# Work function and density of states near the Fermi level of films that contain aluminium

For 10 films that contain aluminium, the work function and density of states near the Fermi level were calculated with LDA in VASP 6.6.1 and are given in the table.

| crystal | crystal structure | film | work function (eV) | DOS within 0.2 eV of the Fermi level (states/eV per atom) |
|---|---|---|---|---|
| Al3CoAu(11-20) | P3m1 | 8.2 Å | 4.9 | 0.404 |
| Al4CuRh(100) | I422 | 11.9 Å | 4.4 | 0.447 |
| AlCoNiAs(010) | Pmc2_1 | 11.4 Å | 4.8 | 0.460 |
| Al5Ag(001) | P2/m | 6.9 Å | 4.2 | 0.506 |
| AlNi(10-11) | P6/mmm | 10.5 Å | 4.5 | 0.528 |
| Al9Co5Sb6(111) | – | 11 Å, Sb at the surface | 3.9 | 0.595 |
| HfAl3(100) | I4/mmm | 5.9 Å | 4.6 | 0.640 |
| TiAlRu2(110) | – | 8 Å, Ti at the surface | 5.1 | 0.802 |
| AlCo(110) | CsCl type | 5.9 Å | 5.1 | 0.837 |
| MgAl2Ru3(110) | – | 12 Å, Mg at the surface | 4.1 | 1.049 |

The table shows no clear relation between the density of states near the Fermi level and the work function.